# Fermi velocity and density of states near the Fermi level in a set of crystals that contain tantalum

This table collects PBE results for the Fermi velocity and density of states near the Fermi level of 11 crystals that contain tantalum. I performed the calculations with SIESTA 5.4.2. All structures were relaxed with LDA prior to the calculations reported here. The mean atomic mass in the table is not a result of the calculations but follows directly from each formula.

```
crystal      structure  mean Fermi velocity (×10⁵ m/s)  mean atomic mass (u)  DOS within 0.2 eV of the Fermi level (states/eV per atom)
TaNbC2            R-3m                           7.822                 74.47                                                       0.32
TaWC2             R-3m                           7.726                 97.20                                                       0.36
TaMoC2            R-3m                           6.003                 75.23                                                       0.42
TaCrC2            R-3m                           3.979                 64.24                                                       0.47
TaRe              Cmmm                           7.102                183.58                                                       0.51
TaCoNiSi          P4mm                           2.417                 81.67                                                       0.68
TaNiSi    half-Heusler                           3.953                 89.24                                                       0.70
TaMnAlPt         F-43m                           2.547                114.49                                                       0.73
TaMnAlNi         F-43m                           2.980                 80.39                                                       0.75
TaMnAlRu         F-43m                           2.335                 90.98                                                       0.81
TiTaWMo           Cmm2                           4.109                127.15                                                       1.02
```

In general, the Fermi velocity is lower where the density of states near the Fermi level is higher, although the trend is not strict. Compare TiTaWMo and TaCoNiSi. The density of states near the Fermi level of TiTaWMo is higher (1.02 states/eV per atom against 0.68 states/eV per atom), but its Fermi velocity is higher (4.109 ×10⁵ m/s against 2.417 ×10⁵ m/s), contrary to the tendency. Among the crystals, 3 contain manganese. Their mean Fermi velocity is 2.621 ×10⁵ m/s, compared with 5.389 ×10⁵ m/s for the others.